Films with (10-10) faces: calculated net spin moment per atom and density of states near the Fermi level

The net spin moment per atom and density of states near the Fermi level of 10 films with (10-10) faces were calculated with LDA in SIESTA, and the results are collected in the following table.

| crystal | crystal structure | film | net moment per atom (μB) | DOS within 0.2 eV of the Fermi level (states/eV per atom) |
|---|---|---|---|---|
| CrPtSbAs(10-10) | – | 7 Å, As at the surface | 0.79 | 0.54 |
| CrPtSb2(10-10) | – | 7 Å, Sb at the surface | 0.79 | 0.51 |
| CrTe(10-10) | – | 10 Å, Te at the surface | 1.80 | 0.63 |
| Cr3Te2Se(10-10) | – | 10 Å, Se at the surface | 1.82 | 0.68 |
| NiPd(10-10) | R-3m | 5.3 Å | 0.55 | 1.72 |
| MnPdGe(10-10) | P-62m | 4.0 Å | 1.30 | 0.65 |
| VP(10-10) | NiAs type | 10.9 Å | 0.00 | 0.84 |
| Cr3Te2S(10-10) | – | 10 Å, S at the surface | 1.82 | 0.72 |
| CrPtSbP(10-10) | – | 7 Å, P at the surface | 0.75 | 0.61 |
| CrPtBiSb(10-10) | – | 7 Å, Bi at the surface | 0.79 | 0.55 |

No clear connection between the net spin moment per atom and the density of states near the Fermi level can be read from these values. Taking the 3 crystals that contain tellurium as one group, we find a mean net spin moment per atom of 1.81 μB, and for all other crystals 0.71 μB.